## Crystals that contain oxygen, computed band gap and effective electron mass

Calculations with PBE in FLEUR MaX-R8.1 gave band gap and effective electron mass for 9 crystals that contain oxygen. The results are listed below. These calculations start from structures relaxed with another method, PBEsol. Unlike the other values, the mean atomic mass is fixed by the formula.

| crystal | mean atomic mass (u) | band gap (eV) | electron mass (mₑ) |
|---|---|---|---|
| TiMnO3 (Imma) | 30.16 | 0.4 | 0.854 |
| GeTeO4 (Cmmm) | 44.04 | 0.5 | 0.852 |
| HfO2 (fluorite) | 70.16 | 3.8 | 0.828 |
| ZrO2 (P4_2/nmc) | 41.07 | 4.1 | 0.786 |
| TiO2 (P4_2/nmc) | 26.62 | 2.5 | 0.721 |
| MgHfTiPbO6 (F-43m) | 55.39 | 1.8 | 0.453 |
| Li2TaNbO6 (Fm-3m) | 38.37 | 2.1 | 0.408 |
| Al3InO6 (R-3) | 29.18 | 3.8 | 0.379 |
| ZnO (P4_2/mnm) | 40.69 | 0.8 | 0.165 |

No clear link between the band gap and the effective electron mass appears here. The band gap is largest for ZrO2 (4.1 eV) and smallest for TiMnO3 (0.4 eV).